**Formation energy, Debye temperature and bulk modulus for a set of crystals of four elements**

The table lists the formation energy, Debye temperature and bulk modulus of 12 crystals of four elements. All values were calculated with SevenNet-0 in SevenNet.

| crystal | structure | formation energy (eV/atom) | elastic Debye temperature (K) | bulk modulus (GPa) |
|---|---|---|---|---|
| Ag6SbAsO8 | P23 | −0.63 | 170 | 70 |
| TiTaNbN3 | Amm2 | −1.19 | 594 | 312 |
| AlGa3In6P10 | C2 | −0.30 | 297 | 63 |
| Cs2Ni2PdSe4 | C2/m | −0.69 | 116 | 17 |
| Hf2TiCN2 | P3m1 | −1.54 | 486 | 249 |
| MgZnSn2As4 | Aem2 | −0.24 | 201 | 47 |
| Sc2AlRuO6 | R3 | −2.68 | 540 | 187 |
| InCuAgRh | Pmmm | −0.09 | 230 | 125 |
| YScSi2O7 | C2/c | −3.22 | 574 | 147 |
| Y3InP2N2 | P4/mmm | −0.96 | 397 | 107 |
| Y2HfGeO7 | Cm | −3.10 | 356 | 107 |
| Mg2SiGeN4 | P2_1 | −0.92 | 695 | 158 |

There is a tendency for the bulk modulus to increase with the Debye temperature. YScSi2O7 and Hf2TiCN2 go against this tendency. The Debye temperature of YScSi2O7 is higher (574 K against 486 K), yet its bulk modulus is lower (147 GPa against 249 GPa). The mean bulk modulus is 206 GPa over the 4 crystals that contain nitrogen and 95 GPa over the remaining ones.

Some of these crystals exist only on paper. The calculations do not show whether all of them can be made.